**Films with (0001) faces that contain oxygen: calculated minimum direct gap and ionisation energy**

For 8 films with (0001) faces that contain oxygen, the minimum direct gap and ionisation energy were calculated with PBE+D3(BJ), using GPAW. The results are given in the table below. Before these calculations, the structures were relaxed with PBEsol.

| crystal | crystal structure | film | minimum direct gap (eV) | ionisation energy (eV) |
|---|---|---|---|---|
| Se2C5O8(0001) | – | 8 Å, Se at the surface | 1.8 | 4.680 |
| Si2SeO3(0001) | – | 7 Å, Se at the surface | 2.4 | 6.437 |
| C5S2O8(0001) | – | 8 Å, S at the surface | 2.6 | 5.795 |
| Si2SO3(0001) | – | 7 Å, S at the surface | 2.9 | 7.147 |
| GeO2(0001) | P3_121 | 9.5 Å | 3.9 | 8.054 |
| SiO2(0001) | P3_221 | 10.9 Å | 3.9 | 8.356 |
| Al2O3(0001) | R-3c | 10.8 Å | 4.9 | 6.548 |
| CO2(0001) | – | 8 Å, O at the surface | 5.6 | 8.759 |

The largest minimum direct gap in the table belongs to CO2(0001), at 5.6 eV, and the smallest to Se2C5O8(0001), at 1.8 eV. Crystals with a higher ionisation energy tend to have a larger minimum direct gap as well. The tendency does not hold for every pair. For GeO2(0001), the ionisation energy is higher than for Al2O3(0001) (8.054 eV and 6.548 eV), but the minimum direct gap is smaller (3.9 eV and 4.9 eV). For Si2SeO3(0001) and Al2O3(0001), the ionisation energy is nearly equal (6.437 eV and 6.548 eV), while the minimum direct gap differs markedly (2.4 eV and 4.9 eV).